## Table of minimum direct gap, electron affinity and ionisation energy for films that contain oxygen

Calculations with r2SCAN+rVV10, carried out in the unnamed plane-wave code, gave the minimum direct gap, electron affinity and ionisation energy of 11 films that contain oxygen shown in the table.

| crystal | crystal structure | film | minimum direct gap (eV) | electron affinity (eV) | ionisation energy (eV) |
|---|---|---|---|---|---|
| MgNiO3(0001) | R-3 | 18.0 Å | 1.200 | 6.529 | 7.690 |
| YPO4(110) | I4_1/amd | 12.2 Å | 5.442 | 2.225 | 7.667 |
| PbO2(010) | Pbcn | 14.8 Å | 0.508 | 7.231 | 7.647 |
| TaVO5(010) | P2_1/m | 7.5 Å | 2.090 | 4.939 | 6.944 |
| Mg2ZnHgO4(010) | Amm2 | 12.0 Å | 0.897 | 4.827 | 5.676 |
| Mg2ZnO3(010) | Immm | 8.6 Å | 3.097 | 2.062 | 5.158 |
| AlInCu2O4(10-10) | P-3m1 | 8.1 Å | 1.253 | 4.202 | 4.840 |
| Ba3Sc2O6(101) | I4/mmm | 8.1 Å | 3.174 | 1.236 | 4.410 |
| Ba3Lu2O6(101) | I4/mmm | 4.2 Å | 3.034 | 1.325 | 4.230 |
| SrNiO3(10-10) | P6_3mc | 4.6 Å | 1.827 | 2.683 | 4.180 |
| Y2O3(0001) | R-3c | 5.1 Å | 2.929 | 0.975 | 3.528 |

The highest ionisation energy in the set belonged to MgNiO3(0001), at 7.690 eV, while Y2O3(0001) had the lowest ionisation energy, at 3.528 eV. Crystals with a larger electron affinity generally had a higher ionisation energy, although the trend was not strict. An exception was Mg2ZnHgO4(010), whose electron affinity of 4.827 eV exceeded the 2.225 eV of YPO4(110), while its ionisation energy of 5.676 eV was lower than the 7.667 eV of YPO4(110). A further exception was found for SrNiO3(10-10) and Mg2ZnO3(010). Although the electron affinity of SrNiO3(10-10) was larger (2.683 eV vs. 2.062 eV), its ionisation energy of 4.180 eV was lower than the 5.158 eV of Mg2ZnO3(010).